The shear moduli below were calculated for 9 crystals that contain silver with SevenNet-0, using SevenNet 0.13.0. Mean atomic mass comes from the formula, not from the calculations.

```
crystal        structure  shear modulus (GPa)  mean atomic mass (u)
GaInCuAgO4          P3m1                   31                 52.49
Al2CuAg               Cm                   18                 56.34
Al2CuAg              R3m                   30                 56.34
CaAgP              P-62m                   23                 59.64
AlCo2Ag            P-6m2                   45                 63.18
AlCuAg      half-Heusler                   12                 66.13
In2Ag2Se3S            C2                   11                 89.29
GaInAg2Se4        P222_1                   11                 89.52
Cu3Ag3Sn2           Amm2                   13                 93.96
```

Crystals with a higher mean atomic mass mostly have a lower shear modulus. Compare AlCo2Ag with Al2CuAg (Cm). With 63.18 u, AlCo2Ag has the higher mean atomic mass (against 56.34 u), yet its shear modulus of 45 GPa is higher than the 18 GPa of Al2CuAg (Cm).

Calculations of this kind leave open whether all these crystals can be made. Some of them exist only on paper.